Table of densities of states near the Fermi level for crystals of three elements

PBEsol calculations in Quantum ESPRESSO gave the densities of states near the Fermi level listed here for 13 crystals of three elements. These calculations used structures relaxed previously with r2SCAN. The mean atomic mass came from the formula, not from the calculations.

| crystal | DOS within 0.2 eV of the Fermi level (states/eV per atom) | mean atomic mass (u) |
|---|---|---|
| HfTi3N4 (C2/m) | 0.42 | 47 |
| Nb4CN2 (I4/mmm) | 0.47 | 59 |
| TaNb2N3 (P-3m1) | 0.45 | 68 |
| Cu2GeSe3 (Imm2) | 0.15 | 73 |
| ZrWC2 (Pmm2) | 0.77 | 75 |
| Ga2TeS (R-3m) | 0.44 | 75 |
| WMo3N2 (Imm2) | 0.54 | 83 |
| In2TeS2 (I4/mmm) | 0.80 | 84 |
| Mg2PdPt (Heusler) | 0.37 | 88 |
| In5As4N (R3m) | 0.09 | 89 |
| InBSb2 (R3m) | 0.18 | 92 |
| In2TeS (R-3m) | 0.50 | 97 |
| Ta3WN2 (Imm2) | 0.40 | 126 |

No clear relation between mean atomic mass and density of states near the Fermi level was found in this table. Averaged over the 3 crystals that contain sulfur, the density of states near the Fermi level was 0.58 states/eV per atom. For the rest it was 0.38 states/eV per atom.